## Data for crystals that contain arsenic: effective hole mass, mean nearest-neighbour distance and effective electron mass

Listed here are the effective hole mass, mean nearest-neighbour distance and effective electron mass of 9 crystals that contain arsenic, each value calculated with rSCAN in VASP.

| crystal | hole mass (mₑ) | mean nearest-neighbour distance (Å) | electron mass (mₑ) |
|---|---|---|---|
| In3As2P (P3m1) | 0.06 | 2.5982 | 0.024 |
| Al3Sb2As (I-4m2) | 0.21 | 2.5841 | 0.177 |
| RuAs2 (Pnnm) | 0.29 | 2.4559 | 0.727 |
| AlGa2As3 (Imm2) | 0.17 | 2.4542 | 0.080 |
| Al4SbAs2P (Pmm2) | 0.35 | 2.4440 | 0.289 |
| Ga4As3P (Amm2) | 0.14 | 2.4092 | 0.074 |
| Tl3AsO3 (R3m) | 1.03 | 2.1267 | 0.628 |
| B6Sb3AsP2 (P31m) | 0.31 | 2.0545 | 0.335 |
| Y2AsPO8 (I-4m2) | 3.46 | 1.7294 | 0.648 |

- Where the mean nearest-neighbour distance is larger, the effective hole mass tends to be smaller.
- I note RuAs2 and Ga4As3P as one departure from the rule. The mean nearest-neighbour distance of RuAs2 (2.4559 Å) is larger than that of Ga4As3P (2.4092 Å), and still its effective hole mass, 0.29 mₑ, is larger than 0.14 mₑ.
- No crystal here has a mean nearest-neighbour distance above that of In3As2P (2.5982 Å) or below that of Y2AsPO8 (1.7294 Å).

These results say nothing about whether each crystal can be made. Some of the crystals have so far been described only on paper.